# Maximum shift of a host atom and outward shift of the neighbours of point defects in crystals that contain aluminium

Here we look at 8 point defects in crystals that contain aluminium. For each one, the table gives the maximum shift of a host atom and outward shift of the neighbours, calculated with r2SCAN using VASP 6.6.1.

```
crystal     crystal structure                                                     defect  max. shift of a host atom (Å)  mean outward shift of neighbours (Å)
Al4CuRu                P4/mmm                        Cu-on-Ru antisite, cell of 24 atoms                          0.013                                 0.003
Al2Pd3                 I4/mmm                Pd vacancy (14-fold site), cell of 24 atoms                          0.070                                −0.021
AlIn2AsP2                P3m1  P-on-In antisite (next to 3 As and 1 P), cell of 24 atoms                          0.105                                −0.049
Al2AgPd               Heusler                               Al vacancy, cell of 31 atoms                          0.148                                −0.033
Sc3AlN4                  C2/m                               Al vacancy, cell of 31 atoms                          0.187                                 0.180
Al2In2AsP3                R3m                 In vacancy (next to 4 P), cell of 31 atoms                          0.193                                −0.111
Al2GaP3                  P3m1                 P vacancy (next to 4 Al), cell of 23 atoms                          0.334                                −0.154
AlIn4P5                   R3m                  P vacancy (site 3 of 5), cell of 29 atoms                          0.417                                −0.273
```

Among these crystals, the maximum shift of a host atom is largest for the P vacancy in AlIn4P5, where it reaches 0.417 Å. It is smallest for the Cu-on-Ru antisite in Al4CuRu, at 0.013 Å. In this table, a larger outward shift of the neighbours mostly comes with a smaller maximum shift of a host atom. We should read this as a tendency, since not every pair of crystals follows it.

We can see an exception when we compare the Al vacancy in Sc3AlN4 with the Pd vacancy in Al2Pd3. The Al vacancy in Sc3AlN4 has the larger outward shift of the neighbours (0.180 Å against −0.021 Å), and yet its maximum shift of a host atom of 0.187 Å is larger than the 0.070 Å of the Pd vacancy in Al2Pd3. On average, the maximum shift of a host atom is 0.262 Å for the 4 crystals that contain phosphorus and 0.104 Å for all the others.